## Calculated change in volume per atom, distance to the site's neighbours, substitution energy and maximum gap near the Fermi level of point defects in crystals that contain indium

The table reports change in volume per atom, distance to the site's neighbours, substitution energy and maximum gap near the Fermi level for 11 point defects in crystals that contain indium. These values were not measured but calculated, with HSE06 in the unnamed code.

```
crystal,crystal structure,defect,change in volume (%),mean distance to neighbours (Å),substitution energy (eV),max. gap near the Fermi level (eV)
In2O3,R-3c,"Au-doped, cell of 30 atoms",0.2,2.21,5.9,1.544
InAs,zinc blende,"Se-doped, cell of 32 atoms",0.9,2.68,3.5,0.718
InBiO3,R3c,"Tl-doped, cell of 40 atoms",1.0,2.27,2.7,3.847
InN,wurtzite,"As-doped, cell of 48 atoms",-0.4,1.85,2.1,0.481
In3AgP2Te2,P-4m2,"Si-doped, cell of 32 atoms",0.2,2.57,1.6,0.699
InAgSe2O8,C2/m,"S-doped, cell of 48 atoms",3.6,2.11,1.5,2.976
In2S3,R-3c,"Fe-doped, cell of 40 atoms",-1.2,2.51,0.6,1.604
InCuSiSe4,I-4,"Al-doped, cell of 35 atoms",0.1,2.39,0.0,2.153
AgInTe2,I-42d,"Se-doped, cell of 32 atoms",-1.2,2.68,-0.2,0.970
InCuTe2,I-42d,"Al-doped, cell of 32 atoms",-1.2,2.66,-0.3,1.169
In2Ge2O7,C2/m,"Si-doped, cell of 33 atoms",-1.5,1.64,-3.6,4.020
```

Crystals with a higher substitution energy tend to have a larger change in volume per atom as well. The tendency does not hold for Au-doped In2O3 and S-doped InAgSe2O8. With a substitution energy of 5.9 eV, Au-doped In2O3 exceeds S-doped InAgSe2O8 (1.5 eV), but its change in volume per atom, 0.2 %, is smaller than that of S-doped InAgSe2O8, 3.6 %. The change in volume per atom is largest for S-doped InAgSe2O8 (3.6 %) and smallest for Si-doped In2Ge2O7 (−1.5 %). The defects are treated as neutral, and their energies refer to atoms exchanged with the pure elements.